### Band gaps computed for crystals that contain yttrium

For 8 crystals that contain yttrium we compute the band gaps with PBE, using CP2K, and collect the results in the table below. All structures enter these calculations after a prior relaxation with PBEsol. We derive the mean atomic mass from the formula alone, not from the calculations.

| crystal | structure | mean atomic mass (u) | band gap (eV) |
|---|---|---|---|
| YRu3Sn2 | P6/mmm | 104.9 | 0.000 |
| YScAl2As4 | R-3m | 60.9 | 0.000 |
| YScAlN3 | Cmmm | 33.8 | 0.293 |
| Ca2Y2P2C | P-6m2 | 47.4 | 0.000 |
| Y6ScAlN8 | P2/m | 44.8 | 0.167 |
| YSc3Ga2N6 | Cm | 37.3 | 2.012 |
| Y3AlN4 | R-3m | 43.7 | 0.312 |
| YNi2Si2 | I4/mmm | 52.5 | 0.000 |

- The 4 crystals that contain nitrogen have a mean band gap of 0.696 eV, the others one of 0.000 eV.
- As a rule, though not without exception, the crystals with the higher mean atomic mass show the smaller band gap.
- One exception concerns YSc3Ga2N6 and YScAlN3: YSc3Ga2N6 has the higher mean atomic mass, 37.3 u compared with 33.8 u, but its band gap, 2.012 eV, is larger than the 0.293 eV of YScAlN3.

As a rule, PBE yields band gaps that are smaller than measured.